## Shear modulus, density and elastic constant C12 of crystals of space group R-3m

We consider 11 crystals of space group R-3m. Their shear modulus, density and elastic constant C12 were calculated at the PET-MAD-S 1.6 level with UPET 0.3.1 and are listed in the table.

\begin{tabular}{lrrr}
\hline
crystal & shear modulus (GPa) & density (g/cm³) & C12 (GPa) \\
\hline
Ca4Li2ZnCd & 16 & 2.645 & 15.15 \\
Zn2Cu3 & 23 & 8.576 & 89.73 \\
Ra2SrP2O8 & 23 & 6.129 & 70.57 \\
Zn2Ag3 & 25 & 9.296 & 74.89 \\
Sr3V2O8 & 39 & 4.483 & 54.12 \\
Mg6As3P & 39 & 2.913 & 30.18 \\
Nb5CN4 & 89 & 8.050 & 195.36 \\
Zr3Si3N8 & 118 & 5.041 & 170.45 \\
Hf5CN4 & 143 & 13.498 & 117.47 \\
HfTa2Nb2C5 & 158 & 11.441 & 134.17 \\
ScAlN2 & 172 & 4.258 & 110.88 \\
\hline
\end{tabular}

- Of all entries, ScAlN2 shows the highest shear modulus and Ca4Li2ZnCd the lowest, at 172 GPa and 16 GPa respectively.
- In general, the elastic constant C12 is higher where the shear modulus is higher, with some exceptions.
- Compared with Nb5CN4, ScAlN2 has a higher shear modulus (172 GPa versus 89 GPa) but an elastic constant C12 that is lower (110.88 GPa versus 195.36 GPa), contrary to the general tendency.

It should be kept in mind that these calculations do not establish whether every crystal listed can be made. Some exist only on paper.